## A table of effective electron mass and volume per atom for crystals that contain nitrogen

I ran r2SCAN calculations in VASP 6.6.1 for 13 crystals that contain nitrogen, and the table below gives the effective electron mass and volume per atom that came out of them.

```
crystal	structure	electron mass (mₑ)	volume per atom (Å³)
InAlN2	Pca2_1	0.214	12.67
La2HfN2O2	P-6m2	0.955	16.05
SiGe5N8	Pm	0.293	12.02
InAlN2	R3m	0.163	12.92
Al2InP2N	Imm2	0.192	18.26
YScBN3	Pm	0.692	12.89
Y2GaIn3N6	Cm	0.239	15.67
ScAl2In3N6	C2	0.214	11.09
Sc3AlIn2N6	C2/m	0.505	11.35
Y3AlInN5	R3m	0.424	12.96
InAlN2	Cm	0.196	12.84
ScAlGaN3	P3m1	0.505	9.71
ZrPN3	Amm2	0.594	14.52
```

The effective electron mass ranges from 0.163 mₑ for InAlN2 (R3m) up to 0.955 mₑ for La2HfN2O2. I looked for a link between the effective electron mass and the volume per atom, but within this table there is none that stands out. If you separate out the 8 crystals that contain indium, their mean effective electron mass is 0.268 mₑ, against 0.608 mₑ for the remaining ones.